For 10 crystals of space group P4/nmm that contain indium, the lattice parameter a and density were calculated with MACE-MPA-0 using MACE, and the results are given below.

```
crystal    a (Å)  density (g/cm³)
InBi        5.01              8.5
LaZn2InAs   4.73              6.8
ZrInCuBi    4.19              9.2
In2SbAs     4.18              6.8
In2SeS      4.11              5.8
In2AsP      3.98              6.3
ZrIn        3.83              7.4
ZrInN2      3.29              7.5
ScInN2      3.28              6.3
InCu        3.23              8.1
```

For these crystals, knowing the density says little about the lattice parameter a. The lattice parameter a of InBi, 5.01 Å, is the largest value in the table, and that of InCu, 3.23 Å, is the smallest.